I ran AM05 calculations in VASP for 6 crystals that contain carbon, and the table gives their volume per atom and density. Mean atomic masses are taken from the formulas and are not calculated results.

| crystal | mean atomic mass (u) | volume per atom (Å³) | density (g/cm³) |
|---|---|---|---|
| CO2 (I-42d) | 14.67 | 7.71 | 3.2 |
| SiC (rock salt) | 20.05 | 8.18 | 4.1 |
| TiC (WC type) | 29.94 | 10.48 | 4.7 |
| HfC (rock salt) | 95.25 | 12.16 | 13.0 |
| Ti3AlC (Pm-3m) | 36.52 | 14.18 | 4.3 |
| LaRh3C (Pm-3m) | 91.93 | 14.69 | 10.4 |

Crystals with a larger volume per atom mostly have a higher mean atomic mass as well. Ti3AlC does not follow this: its volume per atom is larger than that of HfC (14.18 Å³ against 12.16 Å³), yet its mean atomic mass is lower (36.52 u against 95.25 u).